This table holds linear thermal expansion coefficient at 300 K, entropy at 298 K, heat capacity at 300 K and lattice parameter a for 9 crystals with the half-Heusler structure, all calculated in VASP 6.6.1 at the PBEsol level.

| crystal | linear thermal expansion at 300 K (×10⁻⁶/K) | entropy at 298 K (J/(K·mol of atoms)) | isobaric heat capacity at 300 K (J/(K·mol of atoms)) | a (Å) |
|---|---|---|---|---|
| VFeSb | 7.4 | 27 | 23 | 5.722 |
| TaFeSb | 6.2 | 30 | 23 | 5.888 |
| NbFeSb | 6.5 | 28 | 23 | 5.889 |
| HfPtSi | 6.2 | 31 | 23 | 6.036 |
| ZrPdGe | 7.6 | 32 | 24 | 6.093 |
| MgCuBi | 17.0 | 39 | 25 | 6.337 |
| MgAgSb | 16.2 | 40 | 25 | 6.471 |
| MgAgBi | 16.8 | 44 | 25 | 6.634 |
| RbKTe | 28.2 | 52 | 25 | 8.280 |

RbKTe has the largest lattice parameter a, 8.280 Å. VFeSb has the smallest, 5.722 Å. Crystals with a larger lattice parameter a mostly have a higher entropy at 298 K as well. The tendency does not hold for NbFeSb and TaFeSb. Despite a larger lattice parameter a (5.889 Å against 5.888 Å), NbFeSb has a lower entropy at 298 K, 28 J/(K·mol of atoms) against 30 J/(K·mol of atoms). The 3 crystals that contain iron have a mean lattice parameter a of 5.833 Å. The others average 6.642 Å.